Crystals that contain arsenic: elastic constant C12, Debye temperature, maximum zone-centre phonon frequency without LO shift and longitudinal speed of sound

The elastic constant C12, Debye temperature, maximum zone-centre phonon frequency without LO shift and longitudinal speed of sound shown for the following 15 crystals that contain arsenic were obtained by calculation, with PET-OMAD-S as the method and UPET as the code.

| crystal | structure | C12 (GPa) | elastic Debye temperature (K) | max. phonon at Γ, no LO shift (cm⁻¹) | longitudinal speed of sound (km/s) |
|---|---|---|---|---|---|
| Na3AsSe4 | I-43m | 14 | 145.0 | 273 | 2.83 |
| Ga3Sb2As | I-4m2 | 21 | 259.2 | 235 | 4.11 |
| Al2Ga2SbAs3 | P-4m2 | 24 | 307.2 | 355 | 4.74 |
| Al2Ga5Bi3As4 | R3m | 32 | 227.1 | 337 | 3.72 |
| Ga3SbAs2 | P3m1 | 33 | 285.2 | 251 | 4.34 |
| Al5As2P3 | I-4m2 | 34 | 440.6 | 452 | 6.66 |
| Al2GaSbAs2 | P3m1 | 36 | 306.9 | 355 | 4.81 |
| In5SbAs2P2 | R3m | 37 | 233.8 | 313 | 4.02 |
| GaAl3As4 | I-42m | 50 | 349.5 | 362 | 5.31 |
| ZnSiAs2 | I-42d | 51 | 362.0 | 388 | 5.24 |
| AlGa7As6N2 | R3 | 56 | 358.4 | 577 | 4.90 |
| ScCuAs2 | P4/nmm | 73 | 374.8 | 232 | 5.11 |
| YPtAs | half-Heusler | 91 | 240.2 | 196 | 4.16 |
| Ga3AsN2 | I-4m2 | 104 | 402.9 | 552 | 5.69 |
| PbAs2O6 | P-31m | 110 | 411.2 | 706 | 5.42 |

Of all entries, Na3AsSe4 shows the lowest longitudinal speed of sound, 2.83 km/s, while Al5As2P3 shows the highest, 6.66 km/s. Crystals with a higher Debye temperature tend to have a higher longitudinal speed of sound as well. One exception is ScCuAs2. Its Debye temperature of 374.8 K is higher than the 349.5 K of GaAl3As4, but its longitudinal speed of sound, 5.11 km/s, is lower than that of GaAl3As4, 5.31 km/s.